Results for elemental crystals: density and mean nearest-neighbour distance

This brief records the density and mean nearest-neighbour distance calculated for 10 elemental crystals. All values came from PBEsol calculations run in Quantum ESPRESSO 7.5.

| crystal | density (g/cm³) | mean nearest-neighbour distance (Å) |
|---|---|---|
| Be (P4_2/mnm) | 1.887 | 2.144 |
| Be (fcc) | 1.923 | 2.224 |
| Be (bcc) | 1.934 | 2.158 |
| As (R-3m) | 5.972 | 2.535 |
| V (hcp) | 6.359 | 2.575 |
| Zr (fcc) | 6.811 | 3.156 |
| Sb (hcp) | 7.723 | 3.267 |
| Nb (bcc) | 8.813 | 2.833 |
| Ni (hcp) | 9.359 | 2.447 |
| Pt (Cmcm) | 21.476 | 2.716 |

Sb had the largest mean nearest-neighbour distance, at 3.267 Å, and Be (P4_2/mnm) the smallest, at 2.144 Å. The mean nearest-neighbour distance mostly rose with the density across the table. An exception appeared between Ni and Zr. The density was 9.359 g/cm³ for Ni and 6.811 g/cm³ for Zr, but the mean nearest-neighbour distance was 2.447 Å and 3.156 Å, so the mean nearest-neighbour distance of Ni was smaller.